### Computed lattice parameter a, elastic constant C12 and elastic constant C44 of crystals of space group Fm-3m that contain oxygen

Listed here are 12 crystals of space group Fm-3m that contain oxygen together with their lattice parameter a, elastic constant C12 and elastic constant C44. The calculations used SevenNet-0 as implemented in SevenNet. The mean atomic mass follows directly from each formula and is not a result of the calculations.

| crystal | mean atomic mass (u) | a (Å) | C12 (GPa) | C44 (GPa) |
|---|---|---|---|---|
| Sr2TiCrO6 | 37.1 | 7.80 | 397.4 | 77 |
| Sr2HfCrO6 | 50.2 | 8.00 | 237.6 | 66 |
| SrZrRu2O6 | 47.7 | 7.85 | 168.0 | 13 |
| NbVAg2O6 | 45.6 | 7.84 | 127.8 | 42 |
| TiTaPb2O6 | 73.9 | 8.08 | 116.3 | 64 |
| TiSnPb2O6 | 67.7 | 8.10 | 109.1 | 56 |
| La2ScAlO6 | 44.6 | 7.87 | 104.5 | 59 |
| Ba2HfTaO6 | 73.0 | 8.34 | 91.2 | 62 |
| BaCaSn2O6 | 51.1 | 8.26 | 79.8 | 76 |
| CaNb2O6 | 35.8 | 7.99 | 74.5 | 59 |
| In6IrSi2O8 | 62.7 | 10.21 | 71.0 | 20 |
| Ba2TiPbO6 | 62.6 | 8.37 | 68.2 | 71 |

Of all entries, Sr2TiCrO6 has the highest elastic constant C12 (397.4 GPa) and Ba2TiPbO6 the lowest (68.2 GPa). Crystals with a larger lattice parameter a mostly have a lower elastic constant C12. Compare TiSnPb2O6 with CaNb2O6. TiSnPb2O6 has the larger lattice parameter a, 8.10 Å against 7.99 Å, and still its elastic constant C12 of 109.1 GPa is higher than the 74.5 GPa of CaNb2O6. The lattice parameter a barely separates Sr2TiCrO6 (7.80 Å) from NbVAg2O6 (7.84 Å), whereas the elastic constant C12 does: 397.4 GPa against 127.8 GPa.